Below are the maximum atomic spin moment and formation energy of 11 crystals that contain aluminium, all calculated with PBE using GPAW.

| crystal | max. spin moment of an atom (μB) | formation energy (eV/atom) |
|---|---|---|
| Ti2Al2Cu3Ag (Pm) | 0.1 | -0.139 |
| TiTaAl4 (F222) | 0.2 | -0.132 |
| Al2CoPtMo12 (Fm-3) | 0.7 | -0.124 |
| TiAl2GaSb4 (P-4m2) | 0.7 | -0.044 |
| AlFe (CsCl type) | 0.7 | -0.314 |
| Nb3Mn8Al (P3m1) | 0.9 | -0.229 |
| Al2Ga3Fe5 (C2/m) | 1.8 | -0.139 |
| AlCoNi6 (P4/mmm) | 1.9 | -0.198 |
| Hf2MnAl2Mo (Amm2) | 2.4 | -0.343 |
| AlFeCo2 (Heusler) | 2.7 | -0.356 |
| AlFeNiRu (F-43m) | 2.9 | -0.302 |

The maximum atomic spin moment is largest for AlFeNiRu (2.9 μB) and smallest for Ti2Al2Cu3Ag (0.1 μB). Crystals with a larger maximum atomic spin moment mostly have a lower formation energy. TiAl2GaSb4 does not follow this: its maximum atomic spin moment is larger than that of Ti2Al2Cu3Ag (0.7 μB against 0.1 μB), yet its formation energy is higher (-0.044 eV/atom against -0.139 eV/atom). I note that some of these crystals exist only on paper, and the calculations do not tell whether they can be made.